This brief covers 12 crystals of space group R3m. For each, it gives mean nearest-neighbour distance, minimum optical phonon frequency and maximum zone-centre phonon frequency without LO shift. The values come from rigid-ion Morse calculations run in LAMMPS.

| crystal | mean nearest-neighbour distance (Å) | min. optical phonon at Γ (cm⁻¹) | max. phonon at Γ, no LO shift (cm⁻¹) |
|---|---|---|---|
| Mg4Zn3O7 | 2.1016 | 76.8 | 722 |
| Sc2O3 | 2.0784 | 162.5 | 850 |
| MgO | 1.9869 | 84.8 | 689 |
| CaZn3O4 | 1.9802 | 27.6 | 707 |
| MgZn4O5 | 1.9643 | 54.7 | 697 |
| ZnO | 1.9620 | 62.8 | 665 |
| ScAlMgO4 | 1.9343 | 149.4 | 796 |
| MgTiO3 | 1.9340 | 95.6 | 788 |
| Zn3SiO5 | 1.7836 | -134.0 | 1067 |
| SiGeSn2O8 | 1.7052 | -44.5 | 1038 |
| ZrSi2GeO8 | 1.6505 | -154.0 | 1163 |
| Si2GeSnO8 | 1.6420 | -125.6 | 1096 |

The mean nearest-neighbour distance and the maximum zone-centre phonon frequency without LO shift tend to move in opposite directions. Crystals with a larger mean nearest-neighbour distance mostly have a lower maximum zone-centre phonon frequency without LO shift. Mg4Zn3O7 and ZnO form an exception. Mg4Zn3O7 has a larger mean nearest-neighbour distance (2.1016 Å against 1.9620 Å). Its maximum zone-centre phonon frequency without LO shift is higher all the same (722 cm⁻¹ against 665 cm⁻¹). The largest mean nearest-neighbour distance belongs to Mg4Zn3O7, at 2.1016 Å. The smallest belongs to Si2GeSnO8, at 1.6420 Å. A negative frequency in this table stands for an imaginary frequency. An imaginary frequency means the structure is not stable in this form.